Calculated values (SevenNet-0, SevenNet) of the elastic constant C12 and elastic constant C13 are listed for 9 crystals of space group R3. No calculation is needed for the mean atomic mass, which follows from the formula.

```
crystal	mean atomic mass (u)	C12 (GPa)	C13 (GPa)
Si5Sn3	62.1	37.5	41
Li2NbVO6	25.4	66.6	51
AlGaIn2Se6	80.0	73.1	38
NbAgWO6	53.4	84.2	75
Pd4Si3Ge	72.8	94.3	105
LaSc2AlO6	35.2	128.4	98
ScAlO3	24.0	131.8	74
ZnCuSn2O6	46.2	150.8	100
Ir4Si3Ge	115.7	205.6	191
```

Range of the elastic constant C13: from 38 GPa for AlGaIn2Se6 to 191 GPa for Ir4Si3Ge. The elastic constant C12 tends to be higher where the elastic constant C13 is higher. An exception: the elastic constant C13 of Pd4Si3Ge is higher than that of ScAlO3 (105 GPa against 74 GPa), but its elastic constant C12 is lower (94.3 GPa against 131.8 GPa).